Using the unnamed code, the maximum atomic spin moment, substitution energy and density of states near the Fermi level of 8 point defects in crystals that contain silicon were calculated with PBEsol. The results are tabulated below.

```
crystal,crystal structure,defect,max. spin moment of an atom (μB),substitution energy (eV),DOS within 0.4 eV of the Fermi level (states/eV per atom)
Co2Si,Pnma,"Cu-doped, cell of 24 atoms",0.37,0.7,0.9
ThCr2Si2,I4/mmm,"Zr-doped, cell of 25 atoms",1.90,0.4,0.8
FeSi,CsCl type,"Co-doped, cell of 32 atoms",0.43,0.4,0.5
ZrNi2Si2,I4/mmm,"Co-doped, cell of 25 atoms",0.13,0.2,0.6
MnFe2Si,Heusler,"Ru-doped, cell of 32 atoms",2.42,0.1,0.8
Fe11Si5,Pm-3m,"Co-doped, cell of 32 atoms",2.60,-0.1,0.8
LaMnSi2,Cmcm,"Gd-doped, −1% biaxial strain in the (010) plane, cell of 32 atoms",6.97,-0.2,0.5
CsEuSi4,Pmmm,"Sn-doped, cell of 24 atoms",6.64,-0.2,1.4
```

Where the maximum atomic spin moment is larger, the substitution energy is usually lower. Not all crystals follow this pattern. For Zr-doped ThCr2Si2, the maximum atomic spin moment is 1.90 μB and thus larger than the 0.13 μB of Co-doped ZrNi2Si2, while the substitution energy of Zr-doped ThCr2Si2 (0.4 eV) is higher than that of Co-doped ZrNi2Si2 (0.2 eV).

Neutral defects are assumed throughout, with energies for atoms exchanged with the pure elements.